## Volume per atom and density of crystals that contain tantalum

For 11 crystals that contain tantalum we calculated the volume per atom and density with PBE in Quantum ESPRESSO, and the results are gathered in the table below. While the other values are calculated, the mean atomic mass is read off from the composition given by the formula.

```
crystal    structure  mean atomic mass (u)  volume per atom (Å³)  density (g/cm³)
Na3TaH6O7         R3                 21.64                10.323             3.48
TaMoSb2O8        I-4                 54.03                13.161             6.82
TaNbN2        Pmc2_1                 75.47                13.007             9.63
TaPb2AsO6      Fm-3m                 76.63                14.093             9.03
HfTaC2          R-3m                 95.87                11.845            13.44
TaWN2          P-6m2                 98.20                10.620            15.35
TaTeS          F-43m                113.54                25.037             7.53
TaCoCuIr        Pmmm                123.91                13.557            15.18
Ta2B       CdI2 type                124.24                14.638            14.09
TiTa2W3         P2/m                160.21                16.737            15.90
TaNbBi2         Imm2                172.95                23.247            12.35
```

The largest volume per atom in the table belongs to TaTeS (25.037 Å³), and the smallest to Na3TaH6O7 (10.323 Å³). As a rule of thumb for this table, a larger volume per atom goes along with a higher mean atomic mass, though not in every case. One exception to this is TaMoSb2O8, which has a larger volume per atom than TaWN2 (13.161 Å³ against 10.620 Å³), yet its mean atomic mass of 54.03 u is lower than the 98.20 u of TaWN2. TaTeS and Ta2B also go against the tendency. The volume per atom of TaTeS is larger at 25.037 Å³, compared with 14.638 Å³ for Ta2B, but its mean atomic mass is lower, 113.54 u against 124.24 u.

With PBE, calculated volumes tend to come out slightly larger than measured ones, which makes the densities slightly too low.